The table below lists the lattice parameter a, band gap, bulk modulus and formation energy of 13 crystals of space group I-42d that contain tellurium, calculated with PBEsol in the unnamed plane-wave code.

```
crystal  a (Å)  band gap (eV)  bulk modulus (GPa)  formation energy (eV/atom)
HgCdTe2  6.498           0.00               41.61                     -0.2616
TlCuTe2  6.246           0.00               45.74                     -0.0748
In2SnTe  6.570           0.00               35.78                     -0.0970
In2GeTe  6.358           0.00               41.84                     -0.1031
Ga2GeTe  5.940           0.24               51.54                     -0.1599
GaAgTe2  6.271           0.27               49.12                     -0.2257
GaCuTe2  5.984           0.34               56.27                     -0.2356
MgHgTe2  6.456           0.78               38.59                     -0.4727
ScCuTe2  6.186           0.95               52.22                     -0.5583
Zn2TeSe  5.851           1.16               57.03                     -0.5233
LiInTe2  6.416           1.47               25.92                     -0.5794
ZnBeTe2  5.847           1.94               55.17                     -0.3710
LiAlTe2  6.334           2.25               29.84                     -0.6681
```

Of all the crystals listed, In2SnTe comes out with the largest lattice parameter a (6.570 Å), while ZnBeTe2 has the smallest (5.847 Å). A higher bulk modulus tends to come with a smaller lattice parameter a in this table. HgCdTe2 does not fit this tendency. Its bulk modulus is higher than that of LiAlTe2 (41.61 GPa against 29.84 GPa), yet its lattice parameter a is larger (6.498 Å against 6.334 Å). The 3 crystals that contain indium have a mean lattice parameter a of 6.448 Å, the others one of 6.161 Å.